### Calculation results for crystals of three elements, elastic constant C44, Debye temperature, static permittivity and density

The table lists the elastic constant C44, Debye temperature, static permittivity and density of 6 crystals of three elements. All values were calculated with PBE in Quantum ESPRESSO 7.5.

<table>
<tr><th>crystal</th><th>C44 (GPa)</th><th>elastic Debye temperature (K)</th><th>static relative permittivity</th><th>density (g/cm³)</th></tr>
<tr><td>RbCaF3 (cubic perovskite)</td><td>19.88</td><td>354</td><td>16.1</td><td>3.30</td></tr>
<tr><td>ScInN2 (P3m1)</td><td>47.33</td><td>414</td><td>13.4</td><td>5.13</td></tr>
<tr><td>Al2AsP (P-4m2)</td><td>56.10</td><td>450</td><td>11.0</td><td>2.99</td></tr>
<tr><td>RbKH2 (P4/mmm)</td><td>8.89</td><td>238</td><td>9.6</td><td>2.06</td></tr>
<tr><td>Sr3CdF8 (Pm-3m)</td><td>19.50</td><td>318</td><td>8.9</td><td>4.57</td></tr>
<tr><td>SiGeS4 (I-4)</td><td>24.30</td><td>280</td><td>8.2</td><td>2.60</td></tr>
</table>

Crystals with a higher Debye temperature mostly have a higher elastic constant C44 as well. RbCaF3 and SiGeS4 break the tendency. With 354 K, the Debye temperature of RbCaF3 is higher than the 280 K of SiGeS4. Its elastic constant C44, 19.88 GPa, is lower than the 24.30 GPa of SiGeS4. Al2AsP has the highest Debye temperature in the table, at 450 K. RbKH2 has the lowest, at 238 K.